Calculated lattice parameter a, density and formation energy of crystals of space group Pm-3m that contain ruthenium

For 6 crystals of space group Pm-3m that contain ruthenium, the table gives the lattice parameter a, density and formation energy as calculated with r2SCAN in VASP 6.6.1. The mean atomic mass follows from the formula alone and is not a result of the calculations.

```
crystal     a (Å)  mean atomic mass (u)  density (g/cm³)  formation energy (eV/atom)
RhRu3N     3.9731                 84.03            11.12                        0.28
Ru3SnC     4.0720                 86.79            10.67                        0.03
CoRu3Si8   5.5611                 48.90             5.67                       -0.29
Al8Pt3Ru5  5.9924                 81.65            10.08                       -0.98
Al8Pt5Ru3  6.0424                 93.40            11.25                       -0.98
Al8Pt7Ru   6.1025                105.16            12.29                       -0.99
```

Al8Pt7Ru has the highest density in the table (12.29 g/cm³), and CoRu3Si8 has the lowest density (5.67 g/cm³). The density and the mean atomic mass follow a common tendency, with a higher density generally going with a higher mean atomic mass. The tendency does not hold for RhRu3N and Ru3SnC. With a density of 11.12 g/cm³, RhRu3N exceeds Ru3SnC (10.67 g/cm³) in this respect, but its mean atomic mass of 84.03 u is lower than that of Ru3SnC, which is 86.79 u. Density is the mean atomic mass over the volume per atom. For Ru3SnC, the volume per atom of 13.504 Å³, against 12.544 Å³ for RhRu3N, outweighs the heavier atoms, so Ru3SnC is the less dense crystal. Separating the 3 crystals that contain platinum from the rest gives mean values of density of 11.21 g/cm³ and 9.15 g/cm³, respectively.